### Birefringence, mean nearest-neighbour distance and electronic permittivity: results for crystals that contain oxygen

Calculations with r2SCAN in the unnamed plane-wave code gave birefringence, mean nearest-neighbour distance and electronic permittivity for 9 crystals that contain oxygen, as tabulated below.

```
crystal	birefringence, extraordinary less ordinary index	mean nearest-neighbour distance (Å)	electronic relative permittivity
MgTiO3 (cubic perovskite)	0.0000	2.061	5.6
Sr2TiO4 (I4/mmm)	-0.0525	2.109	4.5
La2CdSiO6 (R-3)	-0.0721	1.967	4.5
La2MgHfO6 (R-3)	-0.0950	2.131	4.4
Ba2HfO4 (I4/mmm)	0.0262	2.250	4.1
LaAsO4 (I4_1/amd)	0.1049	1.819	3.4
CdCO3 (R-3c)	-0.2209	1.489	3.1
Ca2H3NO6 (P-62m)	-0.1039	1.312	2.8
TiGe3O8 (P-4m2)	0.0016	1.728	2.4
```

In most pairs of crystals, the one with the larger mean nearest-neighbour distance also has the higher electronic permittivity. Ba2HfO4 and MgTiO3 run against this tendency. Ba2HfO4 has the larger mean nearest-neighbour distance, 2.250 Å against 2.061 Å, yet its electronic permittivity is lower: 4.1 against 5.6.